Here are 9 crystals of two elements. The columns show density and bulk modulus. These are calculated values. The method is PBEsol, and the program is the unnamed code. One column is not computed: the mean atomic mass. It is taken from the formula.

| crystal | structure | density (g/cm³) | bulk modulus (GPa) | mean atomic mass (u) |
|---|---|---|---|---|
| Al5Ni | I4/mcm | 3.465 | 102 | 32 |
| GeC | P3m1 | 5.915 | 186 | 42 |
| LiGa2 | fluorite | 4.824 | 41 | 49 |
| Ti3Zn | Cu3Au type | 5.587 | 120 | 52 |
| Zr2N | rutile | 6.915 | 188 | 65 |
| SiGe7 | P3m1 | 4.975 | 71 | 67 |
| Cu3Ag | Cu3Au type | 9.748 | 151 | 75 |
| WN | P6_3/mmc | 16.466 | 409 | 99 |
| AuPt | WC type | 20.342 | 226 | 196 |

A higher bulk modulus mostly goes with a higher density. The link is not strict. An exception is Al5Ni compared with LiGa2. Its bulk modulus is higher: 102 GPa versus 41 GPa. Its density is lower: 3.465 g/cm³ versus 4.824 g/cm³.